# Density and density of states near the Fermi level for crystals that contain arsenic

Below are the density and density of states near the Fermi level of 7 crystals that contain arsenic. These were computed, not measured. We used PBEsol as run in Quantum ESPRESSO.

| crystal | density (g/cm³) | DOS within 0.2 eV of the Fermi level (states/eV per atom) |
|---|---|---|
| In3BAs4 (R3m) | 5.538 | 0.06 |
| GaInSbAs (P3m1) | 5.586 | 0.12 |
| InBAs2 (P3m1) | 5.662 | 0.18 |
| InPt2As (Pmn2_1) | 13.598 | 0.30 |
| Cu2AsBr (R3m) | 5.943 | 0.34 |
| Rh4SiAs (R-3m) | 9.652 | 0.52 |
| BaRh2As2 (I4/mmm) | 7.877 | 0.65 |

The highest density belonged to InPt2As. It came to 13.598 g/cm³. The lowest belonged to In3BAs4, at 5.538 g/cm³. A higher density generally went with a higher density of states near the Fermi level. This was a tendency, not a strict rule. InPt2As went against this. Its density was higher than that of BaRh2As2 (13.598 g/cm³ against 7.877 g/cm³). Yet its density of states near the Fermi level was lower: 0.30 states/eV per atom against 0.65 states/eV per atom.